The table lists maximum shift of a host atom and outward shift of the neighbours for 11 point defects in crystals that contain cadmium, all calculated with Stillinger-Weber in LAMMPS 22 Jul 2025.

| crystal | crystal structure | defect | max. shift of a host atom (Å) | mean outward shift of neighbours (Å) |
|---|---|---|---|---|
| Cd3SeS2 | P3m1 | Cd-on-Se antisite, cell of 24 atoms | 0.199 | 0.1 |
| Zn3CdHg3Te7 | R3m | Hg-on-Zn antisite (site 1 of 3), cell of 42 atoms | 0.118 | 0.1 |
| CdSe | wurtzite | Cd vacancy, cell of 35 atoms | 0.004 | 0.0 |
| Zn2Cd2SeS3 | R3m | Cd vacancy (site 1 of 2), cell of 31 atoms | 0.049 | 0.0 |
| Cd4SeS3 | P3m1 | Cd vacancy (site 2 of 4), cell of 31 atoms | 0.065 | 0.0 |
| Zn5CdSe3S3 | P3m1 | S-on-Se antisite (next to 3 Cd and 1 Zn), cell of 36 atoms | 0.074 | -0.1 |
| Zn2Cd3Se2S3 | R3m | Se vacancy (next to 3 Cd and 1 Zn), cell of 29 atoms | 0.145 | -0.1 |
| Cd2SeS | R3m | Cd vacancy (next to 1 S and 3 Se), cell of 27 atoms | 0.469 | -0.3 |
| ZnCd5Se3S3 | P3m1 | Cd vacancy (site 2 of 5), cell of 35 atoms | 0.442 | -0.3 |
| ZnCd2Te2Se | P3m1 | Zn vacancy, cell of 23 atoms | 0.518 | -0.4 |
| Cd3HgSe4 | P-43m | Cd vacancy, cell of 31 atoms | 0.538 | -0.5 |

- In most cases, the outward shift of the neighbours is smaller where the maximum shift of a host atom is larger.
- Against the trend, the outward shift of the neighbours of the Cd-on-Se antisite in Cd3SeS2 (0.1 Å) is larger than that of the S-on-Se antisite in Zn5CdSe3S3 (-0.1 Å), even though the maximum shift of a host atom of the Cd-on-Se antisite in Cd3SeS2 is larger, 0.199 Å against 0.074 Å.
- Looking at the maximum shift of a host atom alone, the range runs from 0.004 Å for the Cd vacancy in CdSe to 0.538 Å for the Cd vacancy in Cd3HgSe4.